The table lists the band gap on the k-point mesh and maximum atomic spin moment of 12 crystals of four elements, calculated with r2SCAN in VASP. Before the present calculations, each structure was relaxed with PBE+U. A gap below 0.1 eV counts as zero.

| crystal | structure | gap on the k-point mesh (eV) | max. spin moment of an atom (μB) |
|---|---|---|---|
| Na2NiGe2O6 | Fdd2 | 1.93 | 1.67 |
| RbMnHg3F9 | P-6c2 | 0.23 | 4.56 |
| MgMnZn8O10 | P3m1 | 0.00 | 4.45 |
| V3CrCdO10 | C2/m | 0.80 | 2.75 |
| Zn3Fe8SnO16 | P-4m2 | 0.00 | 4.09 |
| MnNiBi2O6 | P2_1/c | 1.02 | 3.00 |
| Lu3VAl5O14 | P321 | 0.50 | 1.00 |
| Rb2NaFeF6 | Fm-3m | 2.82 | 4.28 |
| Na2FeAgO3 | P2_1/c | 1.91 | 3.92 |
| Lu2VNiO6 | P2_1/c | 0.50 | 1.63 |
| Ba2NiAs2O8 | C2/m | 1.06 | 1.70 |
| Fe3CoP4O16 | Pm | 0.90 | 4.16 |

The maximum atomic spin moment ranges from 1.00 μB for Lu3VAl5O14 to 4.56 μB for RbMnHg3F9. Knowing the band gap on the k-point mesh of a crystal here says little about its maximum atomic spin moment.